## Elastic constant C11, bulk modulus and maximum zone-centre phonon frequency without LO shift of crystals of space group R-3m that contain oxygen

In this example we look at 9 crystals of space group R-3m that contain oxygen. For each of them the table gives the elastic constant C11, bulk modulus and maximum zone-centre phonon frequency without LO shift, all calculated with PBEsol using VASP.

| crystal | C11 (GPa) | bulk modulus (GPa) | max. phonon at Γ, no LO shift (cm⁻¹) |
|---|---|---|---|
| RbTlO2 | 126.22 | 80.5 | 411.3 |
| Cs2Sn2O3 | 79.91 | 24.7 | 646.6 |
| Cs2Ge2O3 | 102.55 | 28.5 | 621.6 |
| Cs2Pb2O3 | 60.83 | 22.2 | 614.4 |
| ZrGeO4 | 329.52 | 220.0 | 563.4 |
| LiAu3O2 | 113.23 | 93.7 | 729.4 |
| CsNaI2O8 | 26.91 | 14.4 | 840.3 |
| Mg3Zn2O5 | 315.75 | 170.6 | 646.5 |
| SrZnO2 | 83.94 | 64.7 | 752.7 |

Of all the crystals listed, ZrGeO4 has the highest bulk modulus (220.0 GPa) and CsNaI2O8 the lowest (14.4 GPa). The bulk modulus and the elastic constant C11 generally go up together here: where the bulk modulus is higher, the elastic constant C11 is usually higher too. The comparison of LiAu3O2 with RbTlO2 goes against the trend. Although LiAu3O2 has the higher bulk modulus of the two, 93.7 GPa rather than 80.5 GPa, its elastic constant C11 is lower: 113.23 GPa against 126.22 GPa.